We report the maximum atomic spin moment, formation energy and mean nearest-neighbour distance of 9 crystals of space group R-3m that contain oxygen, calculated at the WC level with SIESTA. The mean atomic mass is not a calculated result but follows from the formula.

```
crystal  max. spin moment of an atom (μB)  formation energy (eV/atom)  mean atomic mass (u)  mean nearest-neighbour distance (Å)
MgMn4O8                               2.4                     -2.0191                    29                               1.9268
CaMn4O8                               2.4                     -2.1517                    30                               1.9482
Mn4ZnO8                               3.2                     -1.7915                    32                               1.9336
SrMn4O8                               2.3                     -2.1633                    33                               1.9617
CuCrO2                                2.8                     -1.5122                    37                               1.8771
BaMn4O8                               2.3                     -2.1629                    37                               1.9753
NiCuO2                                0.8                     -0.7616                    39                               1.8545
NiAgO2                                0.7                     -0.6699                    50                               1.9768
NiAuO2                                0.7                     -0.6242                    72                               1.9772
```

The data show a tendency for maximum atomic spin moment to be smaller where mean atomic mass is higher. For Mn4ZnO8 and MgMn4O8, the trend is reversed: 32 u against 29 u in mean atomic mass, but 3.2 μB against 2.4 μB in maximum atomic spin moment, so the maximum atomic spin moment of Mn4ZnO8 is larger. On average, maximum atomic spin moment is 0.7 μB for the 3 crystals that contain nickel and 2.6 μB for the rest.